**Crystals of space group Cmcm that contain chlorine: calculated band gap, lattice parameter b and formation energy**

The table below lists the band gap, lattice parameter b and formation energy of 6 crystals of space group Cmcm that contain chlorine, calculated with PBE in Quantum ESPRESSO.

```json
[
  {"crystal": "CuBiSCl2", "band gap (eV)": 0.642, "b (Å)": 13.097, "formation energy (eV/atom)": -0.5999},
  {"crystal": "CsAu2Cl3", "band gap (eV)": 1.851, "b (Å)": 13.795, "formation energy (eV/atom)": -0.7165},
  {"crystal": "MgTiCl3", "band gap (eV)": 0.000, "b (Å)": 12.804, "formation energy (eV/atom)": -1.0127},
  {"crystal": "CsAgCl2", "band gap (eV)": 2.344, "b (Å)": 19.522, "formation energy (eV/atom)": -1.2600},
  {"crystal": "RbSrCl3", "band gap (eV)": 5.163, "b (Å)": 14.416, "formation energy (eV/atom)": -2.3392},
  {"crystal": "CsSrCl3", "band gap (eV)": 5.242, "b (Å)": 14.894, "formation energy (eV/atom)": -2.3587}
]
```

The largest lattice parameter b in the table belongs to CsAgCl2 (19.522 Å), the smallest to MgTiCl3 (12.804 Å). A crystal with a larger band gap usually also has a larger lattice parameter b, with some exceptions. One counterexample is RbSrCl3, whose band gap of 5.163 eV is larger than that of CsAgCl2 (2.344 eV). Its lattice parameter b of 14.416 Å is nevertheless smaller than the 19.522 Å found for CsAgCl2. Of the crystals in the table, 3 contain caesium. Their mean lattice parameter b is 16.070 Å, against 13.439 Å for the others.